### Calculated change in volume per atom and maximum atomic spin moment of point defects in crystals that contain potassium

The table gives the change in volume per atom and maximum atomic spin moment of 7 point defects in crystals that contain potassium, all of which I computed at the PBEsol level using VASP 6.6.1.

| crystal | crystal structure | defect | change in volume (%) | max. spin moment of an atom (μB) |
|---|---|---|---|---|
| CsKMnH6 | F-43m | Cr-doped, cell of 36 atoms | 0.12 | 3.06 |
| K4ZnAs2 | R-3m | Au-doped, cell of 28 atoms | 0.07 | 0.14 |
| KNaVF6 | F-43m | Fe-doped, cell of 36 atoms | 1.60 | 4.14 |
| KNiF3 | cubic perovskite | Tl-doped, cell of 30 atoms | 0.92 | 1.51 |
| KI | Immm | 6.25% Te, −2.25% biaxial strain in the (110) plane | 0.59 | 0.41 |
| Rb2KVF6 | Fm-3m | 16.7% O | -1.29 | 0.99 |
| KClO3 | R3m | Sr-doped, cell of 35 atoms | -3.27 | 0.07 |

A larger maximum atomic spin moment mostly goes along with a larger change in volume per atom in this set. An exception is found for Cr-doped CsKMnH6 and Tl-doped KNiF3: the maximum atomic spin moment of Cr-doped CsKMnH6 is larger (3.06 μB against 1.51 μB), yet its change in volume per atom is smaller (0.12 % against 0.92 %).